Minimum direct gaps in crystals of space group I-42d, computed values

Using Quantum ESPRESSO with PBEsol, minimum direct gaps were calculated for 11 crystals of space group I-42d. The table gives the results. All calculations start from structures relaxed with PBE. The mean atomic mass is not a calculated result. It follows directly from the formula.

| crystal | mean atomic mass (u) | minimum direct gap (eV) |
|---|---|---|
| La2PbS4 | 88 | 2.170 |
| Hf2GeN4 | 69 | 1.696 |
| GeSn2N4 | 52 | 0.365 |
| InAlN2 | 42 | 1.212 |
| LiAgF2 | 38 | 1.231 |
| GeSiC2 | 31 | 1.435 |
| Si2GeN4 | 26 | 3.173 |
| TiSi2N4 | 23 | 2.061 |
| MgSiN2 | 20 | 3.570 |
| SiO2 | 20 | 5.719 |
| BeSiN2 | 16 | 3.418 |

Of all entries, SiO2 has the largest minimum direct gap (5.719 eV) and GeSn2N4 the smallest (0.365 eV). In general, the mean atomic mass falls as the minimum direct gap rises, with a few departures. Compare La2PbS4 with LiAgF2. The minimum direct gap of La2PbS4 is 2.170 eV, that of LiAgF2 1.231 eV, and yet the mean atomic mass of La2PbS4 (88 u) is higher than that of LiAgF2 (38 u). Here too the tendency breaks down. With 1.696 eV, Hf2GeN4 has a larger minimum direct gap than InAlN2 (1.212 eV). Its mean atomic mass of 69 u is nonetheless higher than the 42 u found for InAlN2. Mean minimum direct gap: 3.229 eV for the 6 crystals that contain silicon, 1.335 eV for all others.